For 10 crystals that contain oxygen, the table lists minimum direct gaps as calculated at the WC level in Elk 10.4.9. I took the structures from an earlier relaxation at the HSE06 level. The mean atomic mass column comes from the formula alone, not from the calculations.

```
crystal	structure	mean atomic mass (u)	minimum direct gap (eV)
Bi2SeO2	I4/mmm	105.8	1.382
BaO	rock salt	76.7	1.920
ScAuO2	R-3m	68.5	1.854
BaSnO3	cubic perovskite	60.8	1.315
WO3	ReO3 type	58.0	1.655
ScAgO2	R-3m	46.2	2.755
ZnO	rock salt	40.7	2.241
Nb2O5	C2/m	38.0	2.986
CuScO2	R-3m	35.1	2.224
LiScO2	R-3m	21.0	3.867
```

Where the mean atomic mass is higher, the minimum direct gap tends to be smaller. The tendency does not hold for BaO and BaSnO3. Although BaO has the higher mean atomic mass, 76.7 u compared with 60.8 u, its minimum direct gap of 1.920 eV is larger than the 1.315 eV of BaSnO3.

I find a mean minimum direct gap of 2.675 eV for the 4 crystals that contain scandium and of 1.917 eV for the remainder. The minimum direct gap ranges from 1.315 eV for BaSnO3 to 3.867 eV for LiScO2.